# Point defects in crystals that contain titanium and their calculated distance to the site's neighbours and density of states near the Fermi level

The table lists the distance to the site's neighbours and density of states near the Fermi level of 10 point defects in crystals that contain titanium, as calculated with PBEsol in GPAW 26.7.0.

| crystal | crystal structure | defect | mean distance to neighbours (Å) | DOS within 0.4 eV of the Fermi level (states/eV per atom) |
|---|---|---|---|---|
| Ti3Mo3Si2C4 | P3m1 | 16.7% Hf | 2.20 | 0.450 |
| TiS2 | – | 6.25% Ta, sheet | 2.43 | 0.289 |
| Ti3Co2NiSi3 | Amm2 | 16.7% In | 2.62 | 0.708 |
| HfTiSi2 | P2_1/m | 25% W | 2.63 | 0.429 |
| Ti3VSi8 | C222 | Ta-doped, cell of 24 atoms | 2.68 | 0.312 |
| ZrTiSi4 | F222 | 16.7% W | 2.73 | 0.318 |
| TiSnSe4 | – | 16.7% In, sheet | 2.73 | 0.312 |
| Ti5Ga3 | P6_3/mcm | 16.7% Zn | 2.76 | 1.067 |
| TiAu4 | I4/m | 25% V | 2.86 | 0.564 |
| Ti3GeC2 | P6_3/mmc | In-doped, cell of 48 atoms | 2.94 | 0.296 |

The values in the table give no indication of a clear link between the distance to the site's neighbours and the density of states near the Fermi level. The highest density of states near the Fermi level in the table is found for Ti5Ga3 with 16.7% Zn (1.067 states/eV per atom), the lowest for TiS2 with 6.25% Ta (0.289 states/eV per atom).